**Crystals that contain selenium, calculated volume per atom and density**

VASP calculations with PBE+D3(BJ) gave the volume per atom and density of the 15 crystals that contain selenium tabulated below. The mean atomic mass is taken from the formula, not from any calculation.

| crystal | mean atomic mass (u) | volume per atom (Å³) | density (g/cm³) |
|---|---|---|---|
| Pt3Se2S4 (P-3m1) | 96.8 | 18.035 | 8.915 |
| W4Se7S (R3m) | 110.0 | 19.591 | 9.325 |
| TiWTe2Se2 (P3m1) | 107.5 | 22.596 | 7.898 |
| Ta2Nb2Te3Se5 (P3m1) | 110.4 | 22.822 | 8.036 |
| Zr4Se7S (Pm) | 79.1 | 24.047 | 5.465 |
| PtSn3Se8 (C2/m) | 98.6 | 24.134 | 6.783 |
| LaVSe4 (P2/m) | 84.3 | 24.352 | 5.748 |
| Sn4TeSe2S5 (Pm) | 76.7 | 24.532 | 5.193 |
| Sn4TeSe3S4 (P3m1) | 80.6 | 24.603 | 5.442 |
| ZrSnSe4 (P3m1) | 87.6 | 25.308 | 5.750 |
| Sc2Bi2Se3 (R-3m) | 106.4 | 26.038 | 6.785 |
| In8Se3S (P3m1) | 99.0 | 26.052 | 6.308 |
| Sc2Sb2Te3Se3 (R3m) | 95.3 | 26.925 | 5.878 |
| Bi2As2Te3Se3 (Cm) | 118.8 | 27.498 | 7.171 |
| Ga2Tl2TeSe3 (P3m1) | 114.1 | 28.586 | 6.627 |

Of these crystals, W4Se7S has the highest density, at 9.325 g/cm³, and Sn4TeSe2S5 the lowest density, at 5.193 g/cm³. A higher density tends to go with a higher mean atomic mass. The tendency fails for Pt3Se2S4 compared with Ga2Tl2TeSe3: density 8.915 g/cm³ against 6.627 g/cm³, yet mean atomic mass 96.8 u against 114.1 u, so its mean atomic mass is lower despite its higher density. Ga2Tl2TeSe3 has heavier atoms than Pt3Se2S4 but is still less dense, since its volume per atom of 28.586 Å³ exceeds the 18.035 Å³ of Pt3Se2S4. The 4 crystals that contain tin have a mean density of 5.792 g/cm³, the others one of 7.105 g/cm³.